## Electron affinity, ionisation energy and band gap of films with (010) faces from calculation

Calculations with SCAN in VASP supplied the electron affinity, ionisation energy and band gap shown here for 12 films with (010) faces. Before the calculations, each structure was relaxed with r2SCAN.

| crystal | crystal structure | film | electron affinity (eV) | ionisation energy (eV) | band gap (eV) |
|---|---|---|---|---|---|
| AlIn2AsP2(010) | Cm | 6.2 Å | 4.64 | 5.5 | 0.864 |
| Sr3As4(010) | Fdd2 | 8.9 Å | 2.52 | 3.4 | 0.874 |
| SiSn(010) | Imm2 | 11.1 Å, H-capped | 3.82 | 4.7 | 0.926 |
| Ta2O5(010) | Cmmm | 19.7 Å | 4.58 | 5.9 | 1.320 |
| Sn2Pb3S5(010) | C2/m | 11.7 Å | 3.07 | 4.5 | 1.436 |
| InAgS2(010) | Pna2_1 | 8.2 Å | 4.50 | 6.1 | 1.605 |
| In3SbAsP(010) | Cm | 4.4 Å | 3.59 | 5.2 | 1.642 |
| Ge2SiN4(010) | P2_1/m | 6.0 Å | 4.78 | 6.4 | 1.643 |
| MgZnO2(010) | Pmc2_1 | 16.8 Å | 3.15 | 5.2 | 2.073 |
| ZrHfTi2O8(010) | Imm2 | 10.1 Å | 5.34 | 7.4 | 2.101 |
| TiO2(010) | Pbca | 13.8 Å | 5.42 | 8.1 | 2.721 |
| V2CdO6(010) | C2/m | 5.4 Å | 4.98 | 7.9 | 2.916 |

Among all entries, V2CdO6(010) shows the largest band gap (2.916 eV) and AlIn2AsP2(010) the smallest (0.864 eV). Band gap and ionisation energy tend to rise together here: where the band gap is larger, the ionisation energy is usually higher too. Sn2Pb3S5(010) and AlIn2AsP2(010) run against this tendency: Sn2Pb3S5(010) has the larger band gap of the two (1.436 eV against 0.864 eV), yet its ionisation energy is lower (4.5 eV against 5.5 eV). The 5 crystals that contain oxygen have a mean band gap of 2.226 eV, the others one of 1.284 eV.